# Table of band gap and ionisation energy for films with (001) faces

Calculated band gap and ionisation energy are given here for 15 films with (001) faces. The method is HSE06@PBE, and the program is GPAW. The crystal structures had been relaxed beforehand with PBE.

```
crystal       crystal structure                     film  band gap (eV)  ionisation energy (eV)
MgCdS2(001)                   –  10 Å, Cd at the surface            1.2                    5.38
KSbSe2(001)                P2/c                   18.8 Å            1.7                    5.32
Zn2As3I(001)               C2/c                    3.9 Å            1.8                    5.43
Si(001)                 diamond         10.9 Å, H-capped            1.8                    5.36
AgBr(001)             rock salt                    8.8 Å            2.2                    6.45
Ge(001)                P4_32_12          5.3 Å, H-capped            2.5                    5.60
AgCl(001)             rock salt                   14.0 Å            2.5                    6.68
Hf2S3O(001)                P2_1                   13.1 Å            2.5                    5.95
ZrHfO4(001)                P2_1                   10.6 Å            4.1                    5.47
TeO2(001)            P2_12_12_1                   13.2 Å            4.2                    7.82
CaO(001)              rock salt                   14.5 Å            4.3                    5.34
ZnWO4(001)                 P2/c                   10.0 Å            5.1                    9.02
ZrO2(001)                P2_1/c                   10.6 Å            5.8                    8.37
YNbO4(001)                 P2/c                    5.3 Å            6.0                    8.49
AlPO4(001)                 P2_1                   13.5 Å            6.4                    9.23
```

The ionisation energy and the band gap tend to rise together in this table. One exception is AgBr(001). Its ionisation energy of 6.45 eV exceeds the 5.34 eV of CaO(001). Its band gap, 2.2 eV, is nevertheless smaller than the 4.3 eV of CaO(001). At 9.23 eV, AlPO4(001) has the highest ionisation energy in the table. At the other end stands KSbSe2(001), with 5.32 eV.